For 10 films with (10-10) faces, the electron affinity, surface energy and band gap given here come from LDA calculations run in VASP 6.6.1.

| crystal | crystal structure | film | electron affinity (eV) | surface energy (J/m²) | band gap (eV) |
|---|---|---|---|---|---|
| AlInS3(10-10) | P6_3/mmc | 10.2 Å | 4.989 | 0.49 | 0.9 |
| AlAs(10-10) | wurtzite | 3.4 Å | 3.395 | 0.68 | 2.4 |
| MgTe(10-10) | wurtzite | 7.9 Å | 3.556 | 0.38 | 2.5 |
| CdTe(10-10) | wurtzite | 3.9 Å | 3.751 | 0.29 | 1.7 |
| RbFeMo2O8(10-10) | P-3m1 | 9.7 Å | 4.754 | 1.81 | 0.6 |
| InSb(10-10) | wurtzite | 15.7 Å | 4.299 | 0.45 | 0.4 |
| GaInO3(10-10) | P6_3/mmc | 11.4 Å | 5.134 | 1.23 | 1.2 |
| InP(10-10) | wurtzite | 14.3 Å | 4.355 | 0.69 | 0.9 |
| GaP(10-10) | wurtzite | 9.9 Å | 4.102 | 0.85 | 1.3 |
| CdO(10-10) | wurtzite | 6.2 Å | 5.622 | 0.92 | 0.6 |

CdO(10-10) has the largest electron affinity in the table (5.622 eV), and AlAs(10-10) has the smallest electron affinity (3.395 eV). Where the band gap is larger, the electron affinity is mostly smaller. GaInO3(10-10) and InSb(10-10) go against this tendency: GaInO3(10-10) has the larger band gap (1.2 eV against 0.4 eV), yet its electron affinity is larger (5.134 eV against 4.299 eV). The mean electron affinity is 5.170 eV for the 3 crystals that contain oxygen and 4.064 eV for all others.